### Calculated density of states near the Fermi level, mean nearest-neighbour distance, work function and surface energy for films that contain tantalum

For 7 films that contain tantalum, the density of states near the Fermi level, mean nearest-neighbour distance, work function and surface energy were calculated with PBEsol using the unnamed code, and the results are given below.

```
crystal         crystal structure    film  DOS within 0.2 eV of the Fermi level (states/eV per atom)  mean nearest-neighbour distance (Å)  work function (eV)  surface energy (J/m²)
Ta3WMo2(010)                 Amm2   4.8 Å                                                      1.073                                2.543                 4.0                   3.44
TaAl3(100)                 I4/mmm   7.7 Å                                                      0.514                                2.693                 4.4                   2.18
TiTa2NbO8(010)               Imm2  10.3 Å                                                      0.471                                1.935                 3.8                   0.81
Ta6Nb(10-10)                  R-3  10.6 Å                                                      1.260                                2.748                 4.4                   2.72
TiTaSi4(110)                 F222   8.3 Å                                                      0.543                                2.506                 4.3                   2.71
TaWSi4(010)                  Cmmm   8.0 Å                                                      0.392                                2.535                 4.3                   2.43
Ta8W(100)                  I4/mmm  14.7 Å                                                      0.883                                2.754                 3.9                   2.78
```

Ta3WMo2(010) had the highest surface energy in the table (3.44 J/m²), and TiTa2NbO8(010) had the lowest surface energy (0.81 J/m²). A higher surface energy generally went together with a higher density of states near the Fermi level.

Ta3WMo2(010) was an exception when compared with Ta6Nb(10-10). Its surface energy was higher, 3.44 J/m² against 2.72 J/m², and yet its density of states near the Fermi level was lower, 1.073 states/eV per atom against 1.260 states/eV per atom. The mean surface energy was 2.88 J/m² for the 3 crystals that contain tungsten, and 2.10 J/m² for the rest.